## Table of maximum shift of a host atom and gap between filled and empty levels for sulfur interstitials in crystals that contain sulfur

Here are maximum shift of a host atom and gap between filled and empty levels for 12 sulfur interstitials in crystals that contain sulfur. The calculations used r2SCAN and were carried out in the unnamed code.

```
crystal	crystal structure	defect	max. shift of a host atom (Å)	gap between filled and empty levels (eV)
Cd5SeS4	R3m	S interstitial, cell of 31 atoms	1.43	0.9
Ga3In2P3S3	Pmm2	S interstitial, cell of 34 atoms	1.35	1.7
Cd4Hg2Se5S	Cm	S interstitial, cell of 37 atoms	1.25	0.6
ZnS	R3m	S interstitial, cell of 31 atoms	1.22	1.9
ZnCd2Se2S	I-4m2	S interstitial, cell of 31 atoms	1.18	1.2
Cd4SeS3	P3m1	S interstitial, cell of 33 atoms	1.17	0.9
ZnGa2S4	I-4	S interstitial, cell of 36 atoms	1.16	2.3
Sn3Pb3Se5S	P3m1	S interstitial, cell of 37 atoms	0.99	0.5
MgS	rock salt	S interstitial, cell of 33 atoms	0.96	3.1
Zn3TeSeS	P3m1	S interstitial, cell of 37 atoms	0.93	0.8
MgZnCd2TeS3	Pm	S interstitial, cell of 33 atoms	0.92	1.4
CrCuS2	R3m	S interstitial, cell of 29 atoms	0.62	0.6
```

The gap between filled and empty levels ranges from 0.5 eV for the S interstitial in Sn3Pb3Se5S to 3.1 eV for the S interstitial in MgS. Sorting by maximum shift of a host atom gives no clear order in gap between filled and empty levels. The S interstitial in ZnCd2Se2S and the S interstitial in ZnGa2S4 have nearly the same maximum shift of a host atom, 1.18 Å and 1.16 Å. Their gaps between filled and empty levels differ clearly, at 1.2 eV and 2.3 eV. For the 6 crystals that contain selenium, the gap between filled and empty levels averages 0.8 eV. For all others it averages 1.8 eV.